# Calculated ionisation energy and band gap of films with (001) faces

In this example, 7 films with (001) faces are compared. Their ionisation energy and band gap were calculated with HSE06, using VASP 6.6.1. Before these calculations, the crystal structures had been relaxed with PBE.

```
crystal      crystal structure              film  ionisation energy (eV)  band gap (eV)
SnO2(001)               rutile             6.5 Å                    8.15           2.22
PbS(001)             rock salt            15.0 Å                    4.78           1.39
ZnWO4(001)                P2/c             7.5 Å                    8.72           4.18
Ge(001)                diamond  10.1 Å, H-capped                    5.11           1.81
TlI(001)             rock salt             7.1 Å                    5.90           3.54
Si(001)                   C2/m   4.7 Å, H-capped                    5.74           2.67
HfTiO4(001)               P2/c             5.1 Å                    7.14           4.46
```

Of all crystals in the table, ZnWO4(001) has the highest ionisation energy, 8.72 eV, while PbS(001) has the lowest ionisation energy, 4.78 eV. As a rule, crystals with a larger band gap are seen to have a higher ionisation energy as well, although there are exceptions. An exception to this tendency is formed by TlI(001) and SnO2(001). The band gap of TlI(001) is larger (3.54 eV against 2.22 eV), yet its ionisation energy (5.90 eV) is lower than that of SnO2(001) (8.15 eV). If only the 3 crystals that contain oxygen are considered, a mean ionisation energy of 8.00 eV is obtained, compared with 5.38 eV for the remaining crystals.